## Distance to the site's neighbours and change in volume per atom calculated for point defects in crystals that contain gallium

Quantum ESPRESSO calculations at the PBE+D3(BJ) level were carried out for 13 point defects in crystals that contain gallium, and the resulting distance to the site's neighbours and change in volume per atom are tabulated below.

| crystal | crystal structure | defect | mean distance to neighbours (Å) | change in volume (%) |
|---|---|---|---|---|
| GaInCu2O4 | P-3m1 | 25% Cl | 2.106 | 14.263 |
| GaP | zinc blende | 25% Mg | 2.467 | 4.271 |
| GaSe | P-6m2 | 25% Ge | 2.536 | 3.249 |
| Al2GaB3P3N3 | P-62m | Pb-doped, cell of 36 atoms | 2.100 | 1.105 |
| GaIn3Te4 | P3m1 | Pb-doped, cell of 32 atoms | 2.986 | 0.494 |
| GaIn3TeSe3 | P3m1 | I-doped, cell of 32 atoms | 2.838 | 0.316 |
| Ga4SeS3 | P3m1 | 25% Zn | 2.304 | -0.100 |
| GaInSe2 | R3m | P-doped, cell of 28 atoms | 2.497 | -1.622 |
| GaGeTe | R-3m | 12.5% As | 2.454 | -2.851 |
| AlGa3Sb4 | P-43m | 25% Ge | 2.474 | -4.984 |
| GaBPN | P-6m2 | 25% O | 1.919 | -7.035 |
| Ga3In3As5P | P3m1 | 20% C | 2.260 | -8.474 |
| Ga3InTe4 | P3m1 | 25% P | 2.398 | -8.906 |

Among the crystals listed, GaInCu2O4 with 25% Cl has the largest change in volume per atom, at 14.263 %, and Ga3InTe4 with 25% P the smallest, at -8.906 %. Within this set of crystals, the change in volume per atom shows no evident dependence on the distance to the site's neighbours. A close match in the distance to the site's neighbours is found between GaInCu2O4 with 25% Cl and Pb-doped Al2GaB3P3N3 (2.106 Å and 2.100 Å). Their changes in volume per atom, 14.263 % and 1.105 %, are clearly apart.